Listed here are 6 point defects in crystals that contain nitrogen with their density of states near the Fermi level and defect formation energy, all calculated with r2SCAN using VASP.

```
crystal     crystal structure                                                     defect  DOS within 0.4 eV of the Fermi level (states/eV per atom)  defect formation energy (eV)
TaWN2                    Pmm2                           H interstitial, cell of 25 atoms                                                       0.38                           1.6
Hf2Ti2CN3                 R3m                           N interstitial, cell of 33 atoms                                                       0.31                           2.9
TiNbCN                   C2/m        N vacancy (next to 2 Nb and 4 Ti), cell of 31 atoms                                                       0.36                           2.5
TaNbIn2N4               P-6m2                        In-on-Nb antisite, cell of 32 atoms                                                       0.20                           4.9
Hf2Ti4C3N3                 Cm  Ti-on-Hf antisite (next to 4 C and 2 N), cell of 24 atoms                                                       0.30                           0.1
Hf4N3                  I4/mmm                  N vacancy (site 1 of 2), cell of 34 atoms                                                       0.42                          -0.3
```

- There is a general tendency for a higher defect formation energy to be accompanied by a lower density of states near the Fermi level.
- The N vacancy in TiNbCN is an exception: its defect formation energy is higher than that of the Ti-on-Hf antisite in Hf2Ti4C3N3 (2.5 eV against 0.1 eV), yet its density of states near the Fermi level is higher (0.36 states/eV per atom against 0.30 states/eV per atom).
- The mean defect formation energy is 0.9 eV for the 3 crystals that contain hafnium and 3.0 eV for the remainder.
- Of the crystals listed, the In-on-Nb antisite in TaNbIn2N4 has the highest defect formation energy (4.9 eV) and the N vacancy in Hf4N3 the lowest defect formation energy (-0.3 eV).

Each defect is neutral. Its energy is given for exchange of atoms with the pure elements.